The following data cover 7 crystals of three elements. Their net spin moments per atom were calculated with PBEsol, using Quantum ESPRESSO. Before these calculations, the crystal structures were relaxed with PBE. Mean atomic masses are taken from the formulae and do not come from the calculations.

```
crystal  structure  mean atomic mass (u)  net moment per atom (μB)
MgV2O4        Imma                 27.17                      0.57
CrRuN2        P3m1                 45.27                      0.54
Nb2CrN3     I4/mmm                 46.64                      0.46
NbVO4      P-42_1m                 34.64                      0.33
FeCoB2      P2_1/m                 34.10                      0.27
FeCoSb4       Fdd2                100.30                      0.16
Na2IrO3       C2/m                 47.70                      0.16
```

There is a general tendency for a larger net spin moment per atom to be accompanied by a lower mean atomic mass. Compare CrRuN2 with FeCoB2: the net spin moment per atom is 0.54 μB for CrRuN2 and 0.27 μB for FeCoB2, so larger for CrRuN2, whereas the mean atomic mass of CrRuN2, 45.27 u, is higher than that of FeCoB2, 34.10 u.